Longitudinal speed of sound and refractive index of crystals of space group Cm

We list 10 crystals of space group Cm in the table below. Each row shows the longitudinal speed of sound and refractive index of one crystal. These values were computed with PBEsol in the unnamed code.

| crystal | longitudinal speed of sound (km/s) | long-wavelength refractive index |
|---|---|---|
| NaLi2TaSe3S | 2.2 | 1.7 |
| Ga3InTe2S4 | 3.2 | 2.6 |
| Al3GaTe2S4 | 3.9 | 2.5 |
| CaMg5Se6 | 4.3 | 2.2 |
| CaCu2SiSeS3 | 4.9 | 2.7 |
| LuYO3 | 5.3 | 2.1 |
| Al5GaAs3P3 | 6.4 | 3.1 |
| TaNbGa2O8 | 6.7 | 2.1 |
| Sc2NbSbO8 | 7.2 | 2.1 |
| Sc3AlGaN5 | 9.1 | 3.0 |

The highest longitudinal speed of sound belongs to Sc3AlGaN5. The lowest longitudinal speed of sound belongs to NaLi2TaSe3S. Knowing the refractive index of a crystal here says little about its longitudinal speed of sound. 4 crystals in the table contain sulfur. Their mean longitudinal speed of sound is 3.6 km/s. The mean for the other crystals is 6.5 km/s.